## Minimum optical phonon frequency, mean nearest-neighbour distance and density for crystals that contain niobium

The table gives minimum optical phonon frequency, mean nearest-neighbour distance and density for 14 crystals that contain niobium, calculated with MACE-MPA-0 in MACE 0.3.16.

```
crystal      structure  min. optical phonon at Γ (cm⁻¹)  mean nearest-neighbour distance (Å)  density (g/cm³)
K2NbCuO4         P-6m2                            -87.5                               2.1164              3.8
HfNbO4          Pmn2_1                             16.9                               1.9668              4.5
Sr2ZrNbS2O4       I4/m                           -116.4                               2.3092              4.8
TaNb2PO10           Pm                           -467.4                               1.7744              4.8
Na2TaNbO6           C2                             29.8                               2.0656              4.9
HfTi2NbO8         C2/m                           -123.7                               2.0159              5.9
ZrHfNb2Si8        Imm2                            100.0                               2.5508              6.0
LaNbO4           P-4m2                           -221.8                               2.2069              6.4
TaNb5P6            P-6                            -76.7                               2.4516              6.4
TaNbSe8           P422                             82.3                               2.5869              6.5
HfNb5N6           C2/m                             48.0                               2.2048              9.0
TaNb3CN3           R3m                             41.2                               2.1989              9.6
Ta3Nb3Sn2          R32                             60.8                               2.7294             11.8
NbW4              Fmmm                             71.4                               2.7470             16.7
```

The density and the mean nearest-neighbour distance broadly rise together in this table. TaNb3CN3 goes against this. Its density is higher than that of ZrHfNb2Si8 (9.6 g/cm³ against 6.0 g/cm³), yet its mean nearest-neighbour distance is smaller (2.1989 Å against 2.5508 Å). NbW4 has the highest density in the table, at 16.7 g/cm³, and K2NbCuO4 the lowest, at 3.8 g/cm³. The table lists imaginary frequencies as negative values. Where one appears, the structure is not stable in this form.